## Formation energy, mean nearest-neighbour distance and density for crystals that contain tungsten

The table gives formation energy, mean nearest-neighbour distance and density for 9 crystals that contain tungsten, calculated with PBEsol in SIESTA 5.4.2.

```
crystal    structure  formation energy (eV/atom)  mean nearest-neighbour distance (Å)  density (g/cm³)
TaWMo           Fmm2                       -0.08                                2.719            15.75
WSiSn             Cm                        0.12                                2.665            11.07
NbV2W3          Cmmm                       -0.05                                2.635            13.63
W3MoSi7Ge       I4mm                       -0.44                                2.597             9.34
WSe3          P2_1/c                       -0.05                                2.406             7.83
WMoN2           Amm2                       -0.64                                2.161            12.70
HfWN2            P-6                       -1.42                                2.086            14.23
Sr2ZnWO6        I4/m                       -2.69                                2.071             6.94
WSiSn2O8         R3m                       -1.70                                1.770             2.94
```

WSiSn has the highest formation energy in the table, at 0.12 eV/atom, and Sr2ZnWO6 the lowest, at -2.69 eV/atom. On the whole, the formation energy is higher where the mean nearest-neighbour distance is larger.

TaWMo and NbV2W3 are an exception. The mean nearest-neighbour distance of TaWMo, 2.719 Å, exceeds that of NbV2W3, 2.635 Å, yet the formation energy of TaWMo is lower: -0.08 eV/atom against -0.05 eV/atom. The mean nearest-neighbour distance hardly differs between HfWN2 and Sr2ZnWO6, 2.086 Å and 2.071 Å. Their formation energy does: -1.42 eV/atom and -2.69 eV/atom.